# Calculated minimum optical phonon frequency, density, bulk modulus and lattice parameter a of crystals of space group Imm2 that contain nitrogen

The table lists the minimum optical phonon frequency, density, bulk modulus and lattice parameter a of 9 crystals of space group Imm2 that contain nitrogen, which we calculate with r2SCAN in the unnamed code.

```
crystal    min. optical phonon at Γ (cm⁻¹)  density (g/cm³)  bulk modulus (GPa)  a (Å)
VWN2                                235.73             11.6                 379  2.813
Ga2InN3                             129.41              6.5                 175  3.280
TaVN2                               282.89             11.1                 350  2.860
YSc2In2N5                           102.80              6.3                 190  3.285
ScGa2N3                             170.29              5.1                 175  3.264
VMoN2                               262.17              7.8                 365  2.807
GaIn2AsN2                            92.67              6.4                 112  3.698
TaNbN2                              194.16             11.6                 344  2.900
NbMoN2                              217.87              8.6                 349  2.919
```

The minimum optical phonon frequency spans from 92.67 cm⁻¹ for GaIn2AsN2 to 282.89 cm⁻¹ for TaVN2. Sorting by minimum optical phonon frequency, we find that the lattice parameter a mostly falls as the minimum optical phonon frequency rises.

TaVN2 departs from this tendency. Its minimum optical phonon frequency is higher than that of VWN2 (282.89 cm⁻¹ against 235.73 cm⁻¹), but its lattice parameter a is larger (2.860 Å against 2.813 Å). Averaging over the 3 crystals that contain indium, we obtain a minimum optical phonon frequency of 108.29 cm⁻¹. The remaining crystals average 227.19 cm⁻¹.